Crystals that contain silicon: formation energy and volume per atom

Below are the formation energy and volume per atom of 11 crystals that contain silicon. They were calculated with SIESTA 5.4.2, using WC. Mean atomic masses were taken from the formulas and did not come from the calculations.

| crystal | formation energy (eV/atom) | mean atomic mass (u) | volume per atom (Å³) |
|---|---|---|---|
| Pt2Si (Pnma) | -0.628 | 139.41 | 14.57 |
| Si3Pb3N8 (Pm) | -0.051 | 58.42 | 13.85 |
| TiNiSi2 (P4/mmm) | -0.581 | 40.68 | 12.49 |
| W3Mo2Si10 (Fmmm) | -0.473 | 68.28 | 13.47 |
| W2MoSi6 (C222) | -0.409 | 70.24 | 13.45 |
| TiNi2PtSi4 (Pm) | -0.525 | 59.08 | 13.70 |
| Si7C9 (Pm) | 0.395 | 19.04 | 10.18 |
| SiC (R3m) | -0.264 | 20.05 | 10.50 |
| ScVSi2 (Pmn2_1) | -0.664 | 38.02 | 15.17 |
| ZrHfSi2O8 (I-4m2) | -3.333 | 37.82 | 10.83 |
| In2SiGeO7 (Cm) | -2.047 | 40.21 | 12.47 |

Of all entries, the volume per atom of ScVSi2 was largest (15.17 Å³), and that of Si7C9 was smallest (10.18 Å³). As a tendency, the volume per atom was larger for crystals with a higher mean atomic mass.

One exception was W2MoSi6: its mean atomic mass was higher than that of ScVSi2 (70.24 u against 38.02 u), yet its volume per atom was smaller (13.45 Å³ against 15.17 Å³). A similar mean atomic mass did not mean a similar volume per atom: ScVSi2 and ZrHfSi2O8 had 38.02 u and 37.82 u, yet 15.17 Å³ and 10.83 Å³.